# Calculated density of states near the Fermi level and work function of films that contain silicon

Using r2SCAN in the unnamed code, we calculated the density of states near the Fermi level and work function of 14 films that contain silicon, and the results are collected in the table below. Each structure had first been relaxed with PBE, a separate method from that used for the calculations themselves.

| crystal | crystal structure | film | DOS within 0.2 eV of the Fermi level (states/eV per atom) | work function (eV) |
|---|---|---|---|---|
| TiCoSi(10-10) | P-62m | 10.4 Å | 0.961 | 3.981 |
| WMoSi2Ge2(100) | Cmmm | 7.0 Å | 0.606 | 4.337 |
| Si3GeC2(100) | I-4m2 | 8.2 Å | 0.178 | 4.572 |
| Si3GeSnC3(11-20) | P3m1 | 8.5 Å | 0.288 | 4.746 |
| Fe3Si(110) | Fm-3m | 5.9 Å | 0.718 | 4.708 |
| Si3GeSn2C4(11-20) | P3m1 | 5.2 Å | 0.269 | 4.815 |
| HfTiSi2Ge2(110) | F222 | 6.5 Å | 0.409 | 4.703 |
| TiTaSi4(110) | C2/m | 6.9 Å | 0.577 | 3.632 |
| NiPtSi2(100) | Pmn2_1 | 5.3 Å | 0.430 | 4.756 |
| Ru4Si2GePb(100) | – | 10 Å, Pb at the surface | 0.750 | 4.108 |
| Al4SiC2(11-20) | R-3m | 8.9 Å | 0.053 | 4.049 |
| CuWSi(0001) | – | 9 Å, Cu at the surface | 0.671 | 4.917 |
| LaIrSi3(100) | I4mm | 6.4 Å | 0.337 | 4.001 |
| W2MoSi4Ge2(010) | Imm2 | 19.6 Å | 0.381 | 4.926 |

Of all the crystals here, W2MoSi4Ge2(010) has the largest work function, at 4.926 eV, and TiTaSi4(110) the smallest work function, at 3.632 eV. Plotting the density of states near the Fermi level against the work function for these crystals would give a scatter with no clear trend. If the table is split in two, the 3 crystals that contain titanium average 4.105 eV in work function, while the remaining ones average 4.540 eV.